Calculated density, effective hole mass and minimum direct gap of crystals of three elements

The table lists the density, effective hole mass and minimum direct gap of 12 crystals of three elements, calculated with optB88-vdW in SIESTA 5.4.2. No calculation is involved in the mean atomic mass. It is fixed by the formula.

```
crystal   structure  density (g/cm³)  mean atomic mass (u)  hole mass (mₑ)  minimum direct gap (eV)
B2PN          P-4m2              3.1                  16.7             0.3                    0.744
MgGeO3         C2/c              3.9                  29.0             3.9                    2.878
AlGa2As3     P6_3mc              4.5                  65.2             0.1                    0.345
Al4AsP3        Amm2              2.6                  34.5             0.3                    1.588
Sc2Ge2S5      P-3m1              3.4                  43.9             0.5                    1.159
Al2TeSe          Cm              3.7                  65.1             0.4                    1.248
ZnGeN2         R-3m              6.9                  41.5             0.6                    0.748
ZnCdSe2       P-3m1              5.5                  83.9             1.0                    0.858
WMoS4         P-6m2              6.1                  68.0             0.7                    1.463
CrWO6          Amm2              5.0                  41.5             1.6                    1.831
Mg5Se2S3        R3m              2.5                  37.6             0.8                    2.824
ZnPb2F6      I4/mmm              7.7                  66.0             1.2                    4.389
```

- Of all entries, the minimum direct gap is largest for ZnPb2F6, at 4.389 eV, and smallest for AlGa2As3, at 0.345 eV.
- Crystals with a larger minimum direct gap tend to have a larger effective hole mass as well.
- Al4AsP3 has a larger minimum direct gap than ZnCdSe2, 1.588 eV against 0.858 eV, but a smaller effective hole mass, 0.3 mₑ against 1.0 mₑ. This runs against the trend.
- Al2TeSe and ZnGeN2 also depart from the trend. The minimum direct gap of Al2TeSe is larger, 1.248 eV compared with 0.748 eV, but its effective hole mass of 0.4 mₑ is smaller than the 0.6 mₑ of ZnGeN2.
- MgGeO3 and Mg5Se2S3 are close in minimum direct gap, at 2.878 eV and 2.824 eV, yet their effective hole mass differs markedly, 3.9 mₑ for MgGeO3 and 0.8 mₑ for Mg5Se2S3.